The density of states near the Fermi level and change in volume per atom shown here were calculated for 9 point defects in crystals that contain vanadium with the unnamed plane-wave code at the PBE level.

| crystal | crystal structure | defect | DOS within 0.4 eV of the Fermi level (states/eV per atom) | change in volume (%) |
|---|---|---|---|---|
| VAl3 | I4/mmm | 11.1% Ta | 0.28 | 1.0 |
| NbV2C3 | P-3m1 | 12.5% W | 0.49 | 1.5 |
| Zr2VCoH6 | Amm2 | Hf-doped, cell of 30 atoms | 0.43 | −0.2 |
| V2MnFe | P4/mmm | 25% Cr | 0.76 | 0.1 |
| V2In2S3O3 | C2 | 16.7% Cl | 0.42 | 2.0 |
| TaVC2 | P4/mmm | W-doped, cell of 32 atoms | 0.52 | −0.6 |
| V2W5N7 | Amm2 | 14.3% C | 0.45 | 0.2 |
| Ti2TaVSi4 | Pmm2 | Pb-doped, cell of 32 atoms | 0.61 | 3.9 |
| VO2 | P4_2/mnm | W-doped, cell of 24 atoms | 0.47 | 3.1 |

The table shows no clear relation between change in volume per atom and density of states near the Fermi level. At 3.9 %, the change in volume per atom of Pb-doped Ti2TaVSi4 is the largest in the table. At −0.6 %, that of W-doped TaVC2 is the smallest.